Calculated densities of states near the Fermi level for crystals of space group Pm that contain silicon

The densities of states near the Fermi level shown for the following 10 crystals of space group Pm that contain silicon were obtained by calculation, with r2SCAN as the method and the unnamed code as the code. All geometries had been relaxed with PBEsol prior to the calculations reported here. The mean atomic mass is not a result of the calculations. It follows directly from the formula.

| crystal | DOS within 0.2 eV of the Fermi level (states/eV per atom) | mean atomic mass (u) |
|---|---|---|
| Pt4Si3Ge | 0.21 | 117.2 |
| Ni3RuSi3Ge | 0.22 | 54.3 |
| Pd4Si3Ge | 0.22 | 72.8 |
| Ni4Si3Ge | 0.24 | 49.0 |
| NiPdPt2Si4 | 0.26 | 83.5 |
| NiPt3Si3Ge | 0.26 | 100.1 |
| Ni2Pd2SiGe3 | 0.28 | 72.0 |
| Ni3PdSi3Ge | 0.29 | 54.9 |
| HfTaSiGe | 0.47 | 115.0 |
| Co3Mo3Si2GeSn | 0.77 | 71.2 |

The highest density of states near the Fermi level in the table belongs to Co3Mo3Si2GeSn, at 0.77 states/eV per atom, and the lowest to Pt4Si3Ge, at 0.21 states/eV per atom. The density of states near the Fermi level does not follow the mean atomic mass in any clear way across this set. The crystals Pt4Si3Ge and HfTaSiGe have nearly the same mean atomic mass (117.2 u and 115.0 u), but clearly different values of the density of states near the Fermi level: 0.21 states/eV per atom and 0.47 states/eV per atom. Of the crystals listed, 6 contain nickel. Their mean density of states near the Fermi level is 0.26 states/eV per atom, compared with 0.42 states/eV per atom for the others.